The table below gives the formation energy and density of states near the Fermi level of 11 crystals that contain nitrogen. All values come from PBE calculations carried out in ABINIT.

| crystal | structure | formation energy (eV/atom) | DOS within 0.2 eV of the Fermi level (states/eV per atom) |
|---|---|---|---|
| VN | rock salt | -1.00 | 0.86 |
| TaNb2VN4 | R3m | -0.95 | 0.61 |
| Nb2V4N3 | C2/m | -0.93 | 0.57 |
| Ta2MoN3 | P-62m | -0.91 | 0.57 |
| Ti2Nb2CN | Pm | -0.89 | 0.48 |
| Ta2VCN2 | Amm2 | -0.86 | 0.21 |
| Ti2CdN2 | P4mm | -0.84 | 0.52 |
| Ti2Mo2CN | Pm | -0.73 | 0.59 |
| TaW2N3 | P-6m2 | -0.42 | 0.43 |
| Ga4BiN3 | P-4m2 | -0.15 | 0.27 |
| AlGa3Sb3N | P3m1 | 0.12 | 0.21 |

The formation energy spans a range from -1.00 eV/atom for VN to 0.12 eV/atom for AlGa3Sb3N. As a rule, though not without exception, the crystals with the higher density of states near the Fermi level show the lower formation energy. Compare Ti2Mo2CN with Ti2Nb2CN. The density of states near the Fermi level of Ti2Mo2CN is higher (0.59 states/eV per atom against 0.48 states/eV per atom), while its formation energy is higher (-0.73 eV/atom against -0.89 eV/atom). For the 4 crystals that contain vanadium, the formation energy averages -0.94 eV/atom. The remaining crystals average -0.55 eV/atom.